For 20 crystals that contain cadmium, the density, formation energy and mean nearest-neighbour distance were calculated with PET-MAD-S 1.6 using UPET and are given below. The mean atomic mass listed in the table is obtained from the formula alone.

\begin{tabular}{lrrrr}
\hline
crystal & density (g/cm³) & formation energy (eV/atom) & mean nearest-neighbour distance (Å) & mean atomic mass (u) \\
\hline
Mg2Cd (antifluorite) & 3.51 & 0.056 & 2.914 & 54 \\
MgCd2SeS2 (I-4m2) & 4.26 & -1.083 & 2.523 & 65 \\
CdP2 (I4\_122) & 4.27 & -0.167 & 2.351 & 58 \\
Be4CdSe4S (Imm2) & 4.43 & -0.905 & 2.253 & 50 \\
NaLaZn3CdP4 (Pm) & 4.83 & -0.699 & 2.542 & 59 \\
ZnCd2SeS2 (Cm) & 4.94 & -0.848 & 2.430 & 72 \\
Y2CdSe4 (spinel) & 4.98 & -1.792 & 2.726 & 87 \\
Al2CdSe4 (spinel) & 5.01 & -0.927 & 2.581 & 69 \\
BaSr2CdSiGe4 (Cm) & 5.28 & -0.482 & 2.789 & 83 \\
ZnCdTeSe (Cm) & 5.57 & -0.659 & 2.573 & 96 \\
Cd5Te3Se2 (R3m) & 5.62 & -0.639 & 2.739 & 110 \\
Zn3CdF8 (Pm-3m) & 5.78 & -2.466 & 2.192 & 38 \\
CdPbTeSe (P3m1) & 5.80 & -0.508 & 2.789 & 132 \\
MgZn3Cd2Hg2Se8 (Cm) & 5.83 & -0.752 & 2.520 & 92 \\
ZnCd2F6 (Immm) & 6.16 & -2.486 & 2.208 & 45 \\
CdHgAsI (R3m) & 6.32 & -0.281 & 2.684 & 129 \\
Cd3SnTe2Se2 (Pmmm) & 6.78 & -0.461 & 2.954 & 109 \\
CdAu2SiTe4 (I-42m) & 7.04 & -0.150 & 2.638 & 131 \\
Cd4Au (Ccce) & 9.50 & -0.049 & 2.817 & 129 \\
Zn3CdAu4 (R-3m) & 13.47 & -0.102 & 2.769 & 137 \\
\hline
\end{tabular}

Among the crystals listed, Mg2Cd has the highest formation energy, at 0.056 eV/atom, and ZnCd2F6 the lowest, at -2.486 eV/atom. As a rule, crystals whose mean nearest-neighbour distance is larger also have a higher formation energy.

One departure is seen for Y2CdSe4, whose mean nearest-neighbour distance of 2.726 Å is larger than the 2.351 Å of CdP2, while its formation energy of -1.792 eV/atom is lower than the -0.167 eV/atom of CdP2. Although the mean nearest-neighbour distance is almost equal for Y2CdSe4 (2.726 Å) and Cd5Te3Se2 (2.739 Å), the formation energy differs markedly, being -1.792 eV/atom and -0.639 eV/atom respectively. A mean formation energy of -0.100 eV/atom is found for the 3 crystals that contain gold. The others average -0.888 eV/atom.